## Calculated distance to the site's neighbours and gap between filled and empty levels of point defects in crystals that contain oxygen

Listed below are 8 point defects in crystals that contain oxygen together with their distance to the site's neighbours and gap between filled and empty levels. These values were obtained from calculations with r2SCAN performed in the unnamed code.

| crystal | crystal structure | defect | mean distance to neighbours (Å) | gap between filled and empty levels (eV) |
|---|---|---|---|---|
| AlBiO3 | R3c | 7.14% Sb | 2.36 | 3.3 |
| ScInCu2O4 | P-3m1 | Cd-doped, −1% biaxial strain in the (0001) plane, cell of 32 atoms | 2.26 | 0.0 |
| Mg2ZnO3 | P-3m1 | F-doped, cell of 24 atoms | 2.24 | 0.0 |
| ZnMoO4 | P2/c | P-doped, cell of 48 atoms | 2.13 | 0.0 |
| ZnCd3O4 | P-43m | Li-doped, cell of 32 atoms | 2.02 | 0.0 |
| LiGeBO4 | I-4 | Mg-doped, −1.2% biaxial strain in the (001) plane, cell of 56 atoms | 1.98 | 0.0 |
| YVO4 | I4_1/a | Ti-doped, cell of 24 atoms | 1.83 | 0.0 |
| GeO2 | P3_121 | 16.7% Ni | 1.79 | 0.4 |

The distance to the site's neighbours ranged from 1.79 Å for GeO2 with 16.7% Ni to 2.36 Å for AlBiO3 with 7.14% Sb. Ordering the crystals by gap between filled and empty levels did not bring their distance to the site's neighbours into any evident pattern.